Computed volume per atom, minimum optical phonon frequency and refractive index across crystals of space group C2/m

This section collects volume per atom, minimum optical phonon frequency and refractive index for 10 crystals of space group C2/m. The values are results of r2SCAN calculations carried out with the unnamed code.

| crystal | volume per atom (Å³) | min. optical phonon at Γ (cm⁻¹) | long-wavelength refractive index |
|---|---|---|---|
| Si3GeO8 | 8.153 | 215.52 | 1.851 |
| LuNbO4 | 14.783 | 36.59 | 2.014 |
| Y2ScCu3O6 | 14.405 | 41.86 | 2.217 |
| Y2C3N6 | 12.750 | 110.48 | 2.051 |
| Y2ScAg3O6 | 15.543 | 40.02 | 2.204 |
| Mg5Zn2O7 | 9.416 | 163.91 | 1.853 |
| ZnCd2C3N6 | 12.283 | 84.98 | 2.066 |
| Y2InCu3O6 | 14.807 | 36.57 | 2.183 |
| MgV2O6 | 12.962 | 107.02 | 1.971 |
| Y2ScAu3O6 | 15.548 | -39.61 | 2.359 |

There is a general tendency for the volume per atom to be smaller in crystals whose minimum optical phonon frequency is higher. Not every pair follows the rule. For Y2C3N6 the minimum optical phonon frequency is 110.48 cm⁻¹ and for ZnCd2C3N6 it is 84.98 cm⁻¹, yet the volume per atom of Y2C3N6 (12.750 Å³) is larger than that of ZnCd2C3N6 (12.283 Å³). When reading the phonon table, treat each negative frequency as an imaginary one. A structure with an imaginary frequency is not stable in this form.